## Calculated mean nearest-neighbour distance, band gap, formation energy and density of crystals of space group Pm that contain arsenic

The following table holds calculated mean nearest-neighbour distance, band gap, formation energy and density for 14 crystals of space group Pm that contain arsenic. The unnamed code was used with r2SCAN for all of them.

| crystal | mean nearest-neighbour distance (Å) | band gap (eV) | formation energy (eV/atom) | density (g/cm³) |
|---|---|---|---|---|
| GaB3Sb2AsP | 2.1501 | 0.0 | 0.17 | 5.39 |
| In4SbAsP2 | 2.6048 | 0.0 | -0.30 | 5.19 |
| Al2Ga4In2As5N3 | 2.1422 | 0.0 | -0.32 | 5.39 |
| In3SbAs2 | 2.6728 | 0.0 | -0.32 | 5.56 |
| AlInSbAs | 2.5778 | 0.5 | -0.34 | 4.89 |
| Al2In2BiAs3 | 2.5356 | 0.3 | -0.35 | 5.37 |
| Ga3SbAs2 | 2.4804 | 0.2 | -0.35 | 5.39 |
| Ga4In4AsP7 | 2.4234 | 1.3 | -0.42 | 4.61 |
| Ga7InAs8 | 2.4601 | 0.7 | -0.43 | 5.33 |
| Zr2As3S12N | 2.1039 | 1.1 | -0.44 | 2.94 |
| AlGa7As8 | 2.4512 | 1.1 | -0.47 | 5.08 |
| Zr2BiAs3S12 | 2.2877 | 0.9 | -0.54 | 3.14 |
| TaNbAs2O10 | 1.7969 | 0.6 | -1.88 | 5.56 |
| Ta2NbAsO10 | 1.8342 | 0.7 | -2.45 | 6.18 |

Crystals with a higher formation energy mostly have a smaller band gap. An exception is Ga4In4AsP7. Its formation energy of -0.42 eV/atom is higher than the -1.88 eV/atom of TaNbAs2O10. Its band gap of 1.3 eV is larger than the 0.6 eV of TaNbAs2O10. The mean band gap is 0.1 eV for the 5 crystals that contain antimony. It is 0.7 eV for the others.